# Crystals that contain silicon and their density of states near the Fermi level, density and formation energy

We calculated the density of states near the Fermi level, density and formation energy of 7 crystals that contain silicon with PBEsol. The runs were done in GPAW. The table shows the results. The mean atomic mass comes from the formula, not from the calculations.

```
crystal           mean atomic mass (u)  DOS within 0.2 eV of the Fermi level (states/eV per atom)  density (g/cm³)  formation energy (eV/atom)
ZrHfSiSe6 (P3m1)                  85.7                                                        0.4             6.85                      −0.648
YGaSi (P-62m)                     62.2                                                        0.3             5.39                      −0.540
Ni3PdSi4 (Amm2)                   49.4                                                        0.3             6.79                      −0.522
Ti2SiC (Imm2)                     34.0                                                        0.9             4.69                      −0.505
FeSi (NiAs type)                  42.0                                                        0.9             6.29                      −0.434
CoMoSi4 (R-3m)                    44.5                                                        0.4             5.26                      −0.313
ZnSiP2 (P4/mmm)                   38.9                                                        0.4             4.44                       0.350
```

The density ranges from 4.44 g/cm³ for ZnSiP2 to 6.85 g/cm³ for ZrHfSiSe6. Crystals with a higher density mostly have a higher mean atomic mass.

Ni3PdSi4 is an exception. Its density is higher than that of YGaSi (6.79 g/cm³ against 5.39 g/cm³). But its mean atomic mass is lower: 49.4 u against 62.2 u. The atoms of YGaSi are heavier than those of Ni3PdSi4. They also take more room, with 19.19 Å³ per atom against 12.06 Å³. That makes YGaSi the less dense of the two.